The table lists the bulk modulus, lattice parameter a and Young's modulus of 7 crystals of space group Pmm2 that contain sulfur, which we calculate with PET-OMat-S+D3(BJ) in UPET.

```
crystal     bulk modulus (GPa)   a (Å)  Young's modulus (GPa)
ZnCd3Se2S2                  57  4.1181                  48.47
YAgTeS                      48  4.3702                  66.90
Cd4Te3S                     43  4.4897                  35.79
Cd4Te2SeS                   46  4.4309                  36.18
WMo3S8                      60  3.1510                  91.64
ZnCd3S4                     62  4.0377                  53.06
ZnCd3SeS3                   59  4.1047                  51.03
```

Crystals with a higher bulk modulus mostly have a smaller lattice parameter a. ZnCd3S4 departs from this tendency. Its bulk modulus is higher than that of WMo3S8 (62 GPa against 60 GPa), but its lattice parameter a is larger (4.0377 Å against 3.1510 Å).

The protocol does not test whether every crystal here can be made. Some are known only from calculations.